For 12 crystals of space group Pm-3m, density and mean nearest-neighbour distance were calculated with PET-OMat-S using UPET. The results are given below. The mean atomic mass follows from the chemical formula and is therefore not an output of the calculations.

```
crystal,density (g/cm³),mean nearest-neighbour distance (Å),mean atomic mass (u)
Ca4Te3Se,4.12,3.15,77.76
ZnSn3S4,4.93,2.85,68.72
Ga3AlAs4,5.76,2.68,66.98
Al3InP4,3.77,2.60,39.96
Ga4N,5.77,2.37,58.58
MgCd3O4,6.84,2.35,53.19
Ta3NbB4,11.55,2.30,84.87
AlFe3Si,5.15,2.25,44.52
Ga3AlN4,6.42,2.11,36.52
ZnNi3N,8.00,2.03,51.09
EuB6,5.00,1.87,30.97
SrC6,3.71,1.55,22.81
```

On the whole, mean nearest-neighbour distance follows mean atomic mass. Entries with a higher mean atomic mass mostly show a larger mean nearest-neighbour distance. The tendency does not hold for Ta3NbB4 compared with Ga3AlAs4. Although the mean atomic mass of Ta3NbB4 is higher (84.87 u against 66.98 u), its mean nearest-neighbour distance, 2.30 Å, is smaller than the 2.68 Å of Ga3AlAs4. The largest mean nearest-neighbour distance in the table belongs to Ca4Te3Se (3.15 Å), the smallest to SrC6 (1.55 Å).